The rows hold 11 crystals of space group P-4m2 that contain oxygen. Their band gap and effective electron mass are calculated values, obtained with PBEsol in GPAW 26.7.0. Mean atomic masses follow from the formulas. They are not results of the calculations.

```
crystal        band gap (eV)  mean atomic mass (u)  electron mass (mₑ)
ZrTi2SnO8                2.5                 36.14                1.18
ZrHf3O8                  4.2                 62.89                0.90
Si2SnCO8                 3.2                 26.24                0.76
ZrSi3O8                  4.8                 25.29                0.74
Hf4Si2GeSnO16            3.7                 50.73                0.68
NbInO4                   2.0                 45.29                0.68
Y2TaNbO8                 1.9                 48.30                0.47
ZrHfSn2O8                3.1                 52.93                0.47
ZrHf2SnO8                2.6                 57.91                0.44
CaZnO2                   1.2                 34.36                0.27
Na3Ag3I2O2               0.4                 67.84                0.23
```

ZrSi3O8 has the largest band gap in the table, 4.8 eV. Na3Ag3I2O2 has the smallest band gap, 0.4 eV. Sort the rows by effective electron mass, and the band gap mostly rises along with it. Exceptions exist. Take ZrTi2SnO8: its effective electron mass, 1.18 mₑ, is larger than that of Hf4Si2GeSnO16, 0.68 mₑ. Yet its band gap, 2.5 eV, is smaller than that of Hf4Si2GeSnO16, 3.7 eV. Compare also NbInO4 and ZrHfSn2O8. NbInO4 has the larger effective electron mass: 0.68 mₑ, while ZrHfSn2O8 has 0.47 mₑ. Its band gap is nevertheless smaller: 2.0 eV, while ZrHfSn2O8 has 3.1 eV. Averaged over the 3 crystals that contain silicon, the band gap is 3.9 eV. Over all other crystals it is 2.2 eV. Band gaps from PBEsol are usually smaller than measured ones. These calculations do not show whether all of these crystals can be made. Some exist only on paper.